Formation energy and volume per atom of crystals that contain titanium from calculation

The table below collects the calculated formation energy and volume per atom of 11 crystals that contain titanium, obtained with PBEsol in GPAW. The mean atomic mass is given by the chemical formula alone and was not calculated.

```
crystal     structure  mean atomic mass (u)  formation energy (eV/atom)  volume per atom (Å³)
CaTi2PbO6        P4mm                 43.90                     -2.7667                12.065
Ti2Ta            P3m1                 92.23                      0.0796                16.877
TiRuS4           Cmmm                 46.20                     -0.7501                17.974
HfTi2WSi4          Pm                 71.30                     -0.6357                14.928
TiO2         P4_12_12                 26.62                     -2.9853                24.258
HfTi3AlN3       P-6m2                 48.89                     -1.5851                11.746
HfTi2VSi8          Pm                 45.82                     -0.5722                14.215
HfTiNb2Si8         P2                 53.07                     -0.6332                14.618
ZrTiSi4          C2/m                 41.91                     -0.6914                15.178
Ti3NbN4         Pm-3m                 36.57                     -1.7291                 9.648
Ti3TaSi8           Cm                 45.77                     -0.5942                14.147
```

Judging from this table, the volume per atom says little about the formation energy.